Here you will find calculated values of the maximum gap near the Fermi level and substitution energy for 9 tellurium-doped crystals that contain sulfur. The calculations were done with PBE+D3(BJ) in GPAW 26.7.0.

| crystal | crystal structure | defect | max. gap near the Fermi level (eV) | substitution energy (eV) |
|---|---|---|---|---|
| Sn4SeS7 | Cm | Te-doped, cell of 24 atoms | 0.76 | 0.924 |
| SnSeS | P3m1 | Te-doped, cell of 36 atoms | 0.26 | 0.638 |
| WS2 | P6_3/mmc | Te-doped, cell of 24 atoms | 0.80 | 1.503 |
| Sn3SeS5 | P3m1 | Te-doped, cell of 36 atoms | 0.75 | 0.925 |
| HfSeS | P3m1 | Te-doped, cell of 36 atoms | 0.20 | 1.428 |
| Al8Se7S | P3m1 | Te-doped, cell of 64 atoms | 1.15 | 0.938 |
| GaIn3Se2S2 | R3m | Te-doped, cell of 32 atoms | 0.54 | 0.654 |
| MoSeS | C2/m | Te-doped, cell of 24 atoms | 0.69 | 1.264 |
| Hf3SeS5 | P3m1 | Te-doped, cell of 36 atoms | 0.49 | 1.485 |

Te-doped Al8Se7S has the largest maximum gap near the Fermi level in this set, 1.15 eV, while Te-doped HfSeS has the smallest, 0.20 eV. In this table, the maximum gap near the Fermi level and the substitution energy show no clear relation to each other.

Defect energies are given for neutral defects, with atoms exchanged with the pure elements.